Below are the minimum optical phonon frequency, shear modulus and longitudinal speed of sound of 12 crystals that contain arsenic. We calculated them with PET-OMat-S, using UPET.

| crystal | structure | min. optical phonon at Γ (cm⁻¹) | shear modulus (GPa) | longitudinal speed of sound (km/s) |
|---|---|---|---|---|
| NbWAs2P2 | Cm | 136 | 88.5 | 5.684 |
| CoRhBiAs | P3m1 | 101 | 31.4 | 3.965 |
| Ga6AsP5 | C222 | 86 | 47.5 | 5.684 |
| AlAs | wurtzite | 73 | 40.4 | 5.800 |
| Al4As3P | P3m1 | 60 | 41.4 | 6.121 |
| AlGa6SbAs6 | Cm | 56 | 36.5 | 4.643 |
| Al6As5P | P3m1 | 47 | 40.9 | 6.040 |
| AlTlAsP | Cc | 45 | 30.8 | 4.230 |
| Ga5SbAs3P | R3m | 39 | 36.9 | 4.638 |
| AlGa4Sb2As3 | R3m | 36 | 32.0 | 4.399 |
| Al2In3As3P2 | R3m | 34 | 31.3 | 4.770 |
| AlTlAsP | Pmn2_1 | 17 | 26.4 | 4.097 |

The highest shear modulus belongs to NbWAs2P2, with 88.5 GPa. The lowest shear modulus belongs to AlTlAsP (Pmn2_1), with 26.4 GPa. Compare the shear modulus with the longitudinal speed of sound. In most cases the crystal whose shear modulus is higher also has the higher longitudinal speed of sound. Compare NbWAs2P2 and Al6As5P. NbWAs2P2 has the higher shear modulus, 88.5 GPa against 40.9 GPa. But its longitudinal speed of sound, 5.684 km/s, is lower than the 6.040 km/s of Al6As5P. Another counter-example is CoRhBiAs compared with AlTlAsP (Cc). The higher shear modulus belongs to CoRhBiAs, with 31.4 GPa against 30.8 GPa. Even so, CoRhBiAs has a longitudinal speed of sound of 3.965 km/s, which is lower than the 4.230 km/s of AlTlAsP (Cc). Take the averages. The 8 crystals that contain aluminium come to 35.0 GPa in shear modulus, and the rest to 51.1 GPa.